This data set lists the gap between filled and empty levels and maximum atomic spin moment of 12 point defects in crystals that contain aluminium, all calculated with PBE0 in VASP. Structural relaxation was done in a separate, earlier step with r2SCAN, and the values here were computed on the resulting structures.

```
crystal	crystal structure	defect	gap between filled and empty levels (eV)	max. spin moment of an atom (μB)
Al3Ga3Bi2As4	Cm	Ga-on-As antisite (site 2 of 2), cell of 48 atoms	0.667	0.17
Al4InAs2P3	R3m	P vacancy (next to 3 Al and 1 In), cell of 29 atoms	0.000	0.09
Al2SiO5	P-1	Cd-doped, cell of 32 atoms	1.803	0.48
AlP	Pa-3	P vacancy, cell of 31 atoms	0.000	0.06
LuAlO3	R3c	12.5% Cd	0.000	0.11
BaAlBO3F2	P-62c	16.7% La	1.567	0.64
GaAlP2	P3m1	Ga vacancy, cell of 35 atoms	1.190	0.28
Sc3Al3WO12	R3	Al vacancy, cell of 37 atoms	3.756	0.70
AlGaIn3As5	R3m	As vacancy (next to 1 Al and 3 In), cell of 29 atoms	0.188	0.09
AlGa2In3P6	P31m	In-on-P antisite (next to 1 Al and 3 In), cell of 36 atoms	1.192	0.33
AlN	wurtzite	Al vacancy, cell of 35 atoms	1.706	0.47
ScAl2N3	P6_3mc	4.17% C	2.558	0.35
```

Looking at the gap between filled and empty levels and the maximum atomic spin moment side by side, the two tend to increase together: a larger gap between filled and empty levels mostly comes with a larger maximum atomic spin moment. One departure from this trend is ScAl2N3 with 4.17% C: its gap between filled and empty levels of 2.558 eV is larger than that of BaAlBO3F2 with 16.7% La (1.567 eV), yet its maximum atomic spin moment, 0.35 μB, is smaller than the 0.64 μB of BaAlBO3F2 with 16.7% La. For the 3 crystals that contain arsenic, the mean gap between filled and empty levels comes to 0.285 eV, against 1.530 eV for the other entries.